## Band gap and electron affinity of films with (100) faces

For 13 films with (100) faces we computed the band gap and electron affinity with HSE06 in VASP, and the results are collected in the table.

| crystal | crystal structure | film | band gap (eV) | electron affinity (eV) |
|---|---|---|---|---|
| Sr3SiO(100) | Pnma | 14.1 Å | 0.4 | 1.502 |
| Sr2MgSb2(100) | Cmc2_1 | 4.7 Å | 1.0 | 2.963 |
| CdHg2Se2S(100) | Cmc2_1 | 19.2 Å | 1.2 | 4.859 |
| Ag2GeTeS2(100) | Imm2 | 6.2 Å | 1.5 | 4.275 |
| SrS3(100) | Aea2 | 10.1 Å | 2.1 | 2.946 |
| Ag2SiSe3(100) | Cmc2_1 | 12.0 Å | 2.2 | 3.877 |
| ZnP2(100) | Pna2_1 | 18.4 Å | 2.2 | 3.223 |
| K2S3(100) | Cmc2_1 | 3.6 Å | 2.7 | 2.620 |
| Ba2Cu2O3(100) | C2/m | 12.9 Å | 3.2 | 1.209 |
| ZnGeO3(100) | Pnma | 10.1 Å | 3.4 | 4.290 |
| Mg2CdSeS2(100) | Cmc2_1 | 18.5 Å | 3.5 | 3.275 |
| TeO2(100) | P2_12_12_1 | 10.7 Å | 3.9 | 3.499 |
| HfO2(100) | P2_1/c | 10.0 Å | 5.2 | 3.080 |

The band gap spans the range from 0.4 eV for Sr3SiO(100) to 5.2 eV for HfO2(100). We looked for a trend between the electron affinity and the band gap here and found none worth stating. The 3 crystals that contain strontium have a mean band gap of 1.2 eV, the others one of 2.9 eV.